Here I report calculated elastic constant C13, Young's modulus, elastic constant C11 and elastic constant C33 for 10 crystals of space group R-3. All values come from MACE-MPA-0 calculations carried out in MACE.

<table>
<tr><th>crystal</th><th>C13 (GPa)</th><th>Young's modulus (GPa)</th><th>C11 (GPa)</th><th>C33 (GPa)</th></tr>
<tr><td>Li2PtOsO6</td><td>102</td><td>178.32</td><td>233.32</td><td>194.29</td></tr>
<tr><td>Li2TaAsO6</td><td>112</td><td>261.53</td><td>290.97</td><td>278.63</td></tr>
<tr><td>Ir3RuO8</td><td>185</td><td>309.33</td><td>424.01</td><td>424.17</td></tr>
<tr><td>MgZrB2O6</td><td>71</td><td>183.51</td><td>288.50</td><td>173.19</td></tr>
<tr><td>Y2ScAlO6</td><td>50</td><td>191.55</td><td>312.95</td><td>235.50</td></tr>
<tr><td>MgTiBi2O6</td><td>40</td><td>152.65</td><td>200.94</td><td>185.61</td></tr>
<tr><td>MgTiB2O6</td><td>69</td><td>215.30</td><td>335.26</td><td>221.42</td></tr>
<tr><td>Mg3FeS8</td><td>42</td><td>104.07</td><td>125.57</td><td>121.45</td></tr>
<tr><td>KBiO3</td><td>17</td><td>54.02</td><td>95.30</td><td>70.58</td></tr>
<tr><td>Sc2AlRuO6</td><td>98</td><td>173.28</td><td>287.98</td><td>203.11</td></tr>
</table>

I observe a tendency for the elastic constant C11 to increase along with the Young's modulus, with some exceptions. Compare Li2PtOsO6 and Sc2AlRuO6. The Young's modulus of Li2PtOsO6 is higher (178.32 GPa against 173.28 GPa), but its elastic constant C11 is lower (233.32 GPa against 287.98 GPa), contrary to the tendency.